## Comparing crystals that contain aluminium by maximum zone-centre phonon frequency without LO shift, formation energy and effective hole mass

For 9 crystals that contain aluminium, the table gives the maximum zone-centre phonon frequency without LO shift, formation energy and effective hole mass as calculated with PBE+D3(BJ). The calculations were run in VASP 6.6.1.

| crystal | structure | max. phonon at Γ, no LO shift (cm⁻¹) | formation energy (eV/atom) | hole mass (mₑ) |
|---|---|---|---|---|
| Al2SeS | P2_1/m | 474 | -0.7266 | 0.49 |
| AlGaSeS | P3m1 | 474 | -0.7020 | 0.41 |
| Al4Te2SeS | Cm | 454 | -0.5060 | 0.39 |
| Al4TeSe2S | P3m1 | 460 | -0.5861 | 0.31 |
| Al4TeSe2S | R3m | 460 | -0.5857 | 0.31 |
| AlAs | wurtzite | 363 | -0.4112 | 0.30 |
| Al2AsP | R3m | 424 | -0.4899 | 0.29 |
| AlSb | wurtzite | 324 | -0.0689 | 0.22 |
| Al2SbAs | P-4m2 | 360 | -0.2129 | 0.19 |

Across most of the table, the crystals with a higher formation energy are the ones with a lower maximum zone-centre phonon frequency without LO shift. Taken together, the 5 crystals in the table that contain sulfur have a mean formation energy of -0.6213 eV/atom. For the other crystals, the mean is -0.2957 eV/atom. At -0.0689 eV/atom, the formation energy of AlSb is the highest in this set, while Al2SeS has the lowest formation energy, -0.7266 eV/atom.